**Crystals of space group Cm: formation energy, mean nearest-neighbour distance and density**

VASP calculations with PBE gave the formation energy, mean nearest-neighbour distance and density of the 7 crystals of space group Cm in the table.

```
crystal       formation energy (eV/atom)  mean nearest-neighbour distance (Å)  density (g/cm³)
AlIn4Sb5                         −0.1282                                2.802             5.18
TaAl7CuMo2                       −0.2311                                2.638             6.20
AlGaIn2P4                        −0.3502                                2.433             3.98
Al4Ga2InAs6P                     −0.4121                                2.468             4.17
Zn2SeS                           −0.7446                                2.390             4.59
ZrHfC2                           −0.9671                                2.330             9.52
Mg4CdO5                          −2.2988                                2.011             3.69
```

No crystal in the table exceeds AlIn4Sb5 in mean nearest-neighbour distance (2.802 Å), and none falls below Mg4CdO5 (2.011 Å). A higher formation energy generally goes with a larger mean nearest-neighbour distance here, though not in every case. Not every pair fits. Although the formation energy of AlGaIn2P4 is higher than that of Al4Ga2InAs6P (−0.3502 eV/atom, −0.4121 eV/atom), its mean nearest-neighbour distance, 2.433 Å, is smaller than the 2.468 Å of Al4Ga2InAs6P.